### Results for germanium-doped crystals: distance to the site's neighbours and change in volume per atom

Below are 11 germanium-doped crystals with their distance to the site's neighbours and change in volume per atom. All values were calculated with PET-OMat-S+D3(BJ) using UPET.

\begin{tabular}{lrrrr}
\hline
crystal & crystal structure & defect & mean distance to neighbours (Å) & change in volume (\%) \\
\hline
Si3SnC4 & R3m & Ge-doped, cell of 32 atoms & 1.954 & -2.08 \\
In2O3 & R-3c & Ge-doped, cell of 30 atoms & 1.998 & -1.60 \\
InSb & zinc blende & Ge-doped, cell of 32 atoms & 2.626 & -1.52 \\
Sc4InN5 & I4/mmm & Ge-doped, cell of 50 atoms & 2.126 & -1.18 \\
Na3Sb & P6\_3/mmc & Ge-doped, cell of 24 atoms & 3.197 & -0.80 \\
BaAlSiH & P3m1 & Ge-doped, +0.5\% biaxial strain in the (0001) plane, cell of 36 atoms & 1.707 & -0.18 \\
RbKAs2F12 & P-1 & Ge-doped, cell of 32 atoms & 1.827 & 0.21 \\
Ga3InSe3S & P3m1 & Ge-doped, cell of 32 atoms & 2.425 & 0.25 \\
GaAlP2 & R3m & Ge-doped, +4.5\% biaxial strain in the (0001) plane, cell of 28 atoms & 2.450 & 0.48 \\
Ga3In2As5 & I-4m2 & Ge-doped, cell of 30 atoms & 2.497 & 0.55 \\
SiS2 & P2\_1/c & Ge-doped, cell of 36 atoms & 2.235 & 0.64 \\
\hline
\end{tabular}

Sorting by change in volume per atom doesn't bring the distance to the site's neighbours into any clear order here. The largest change in volume per atom in the table belongs to Ge-doped SiS2, at 0.64 %, and the smallest change in volume per atom belongs to Ge-doped Si3SnC4, at -2.08 %.